**Calculated mean nearest-neighbour distance and surface energy for films with (10-11) faces**

The table below lists the mean nearest-neighbour distance and surface energy of 12 films with (10-11) faces, all calculated with MACE-MPA-0 in MACE.

```
crystal,crystal structure,film,mean nearest-neighbour distance (Å),surface energy (J/m²)
ZrCo6Si6(10-11),P6/mmm,7.3 Å,2.34,2.0
Al2O3(10-11),R-3c,4.0 Å,1.74,1.8
MgGeO3(10-11),R-3,16.4 Å,1.89,1.5
Ti2O3(10-11),R-3c,8.3 Å,1.92,1.2
AlGaO3(10-11),R-3,4.1 Å,1.85,1.2
SrSb2O6(10-11),P-31m,3.5 Å,2.02,0.9
Y(10-11),hcp,5.4 Å,3.37,0.8
LiNbO3(10-11),R-3,8.7 Å,1.91,0.7
PtAs2(10-11),P-3m1,7.8 Å,2.49,0.4
AgSnBi(10-11),R-3m,11.5 Å,2.92,0.3
GeSb2Te4(10-11),R-3m,11.2 Å,2.88,0.2
GeSb2Te2Se2(10-11),R-3m,7.1 Å,2.67,0.1
```

At the top end for surface energy is ZrCo6Si6(10-11) with 2.0 J/m². At the bottom is GeSb2Te2Se2(10-11) with 0.1 J/m². Crystals with a larger mean nearest-neighbour distance mostly have a lower surface energy, though not in every case. ZrCo6Si6(10-11) doesn't fit that tendency. Its mean nearest-neighbour distance is larger than that of AlGaO3(10-11) (2.34 Å against 1.85 Å), yet its surface energy is higher (2.0 J/m² against 1.2 J/m²). MgGeO3(10-11) and LiNbO3(10-11) are practically tied on mean nearest-neighbour distance (1.89 Å vs. 1.91 Å), while the surface energy differs clearly (1.5 J/m² vs. 0.7 J/m²).